The table below covers 9 point defects in crystals that contain silicon. The maximum gap near the Fermi level, change in volume per atom, substitution energy and distance to the site's neighbours in it were calculated with PBEsol, using the unnamed code.

| crystal | crystal structure | defect | max. gap near the Fermi level (eV) | change in volume (%) | substitution energy (eV) | mean distance to neighbours (Å) |
|---|---|---|---|---|---|---|
| SiO2 | P4_12_12 | Pb-doped, cell of 24 atoms | 3.6 | 5.359 | 7.38 | 2.039 |
| SiGeO4 | Cmmm | Cl-doped, cell of 24 atoms | 2.0 | 8.932 | 7.08 | 2.194 |
| ZnSiO3 | Imm2 | N-doped, cell of 50 atoms | 1.7 | 0.346 | 4.26 | 1.948 |
| Cd2SiGeO6 | R3 | Sb-doped, cell of 40 atoms | 1.5 | 4.458 | 4.82 | 2.021 |
| Si5SnC6 | P3m1 | Sb-doped, cell of 48 atoms | 1.3 | -0.193 | 1.31 | 2.067 |
| CdSiP2 | I-42d | Pt-doped, cell of 40 atoms | 0.4 | -1.502 | 0.22 | 2.340 |
| SiC | P6_3mc | Pd-doped, cell of 48 atoms | 0.2 | 1.135 | 4.86 | 2.055 |
| ZnCu2SiTe4 | I-42m | Ag-doped, cell of 32 atoms | 0.2 | 0.363 | 0.62 | 2.704 |
| Si4Ge | R-3m | Sb-doped, cell of 40 atoms | 0.2 | 1.169 | 0.90 | 2.568 |

So maximum gap near the Fermi level and substitution energy tend to rise together, and a larger maximum gap near the Fermi level generally means a higher substitution energy. Against the trend, Sb-doped Si5SnC6 has a larger maximum gap near the Fermi level than Pd-doped SiC, 1.3 eV against 0.2 eV, and a substitution energy that is lower, 1.31 eV against 4.86 eV. Likewise for Pt-doped CdSiP2 and Sb-doped Si4Ge: Pt-doped CdSiP2 comes with the larger maximum gap near the Fermi level (0.4 eV versus 0.2 eV), and still the substitution energy of Pt-doped CdSiP2 is lower than that of Sb-doped Si4Ge, 0.22 eV as opposed to 0.90 eV. So the defects are taken as neutral, and each energy refers to atoms being exchanged with the pure elements.